## Crystals that contain calcium: density, formation energy and minimum direct gap

Here we collect 7 crystals that contain calcium and list their density, formation energy and minimum direct gap. All values were calculated with LDA, using GPAW.

| crystal | density (g/cm³) | formation energy (eV/atom) | minimum direct gap (eV) |
|---|---|---|---|
| CaLiF3 (cubic perovskite) | 3.6 | −3.600 | 6.7 |
| CaHfO3 (cubic perovskite) | 6.7 | −3.537 | 3.8 |
| CaSnO3 (cubic perovskite) | 5.5 | −2.448 | 3.3 |
| K2CaH4 (I4/mmm) | 1.6 | −0.438 | 3.2 |
| CaLaTiAlO6 (F-43m) | 5.4 | −3.583 | 2.9 |
| BaCaFeH6 (F-43m) | 4.0 | −0.636 | 1.2 |
| CaScGaC2 (P-4m2) | 3.7 | 0.737 | 0.5 |

The formation energy runs from −3.600 eV/atom for CaLiF3 up to 0.737 eV/atom for CaScGaC2. In most cases, going to a crystal with a larger minimum direct gap brings a lower formation energy. A counterexample is CaSnO3, which has a larger minimum direct gap than CaLaTiAlO6 (3.3 eV against 2.9 eV) and still a formation energy that is higher (−2.448 eV/atom against −3.583 eV/atom). Averaged over the 3 crystals that contain oxygen, the formation energy is −3.189 eV/atom, compared with −0.984 eV/atom for the remaining ones.

The volumes here come from LDA, which usually gives values slightly smaller than measured. The densities are correspondingly slightly too high.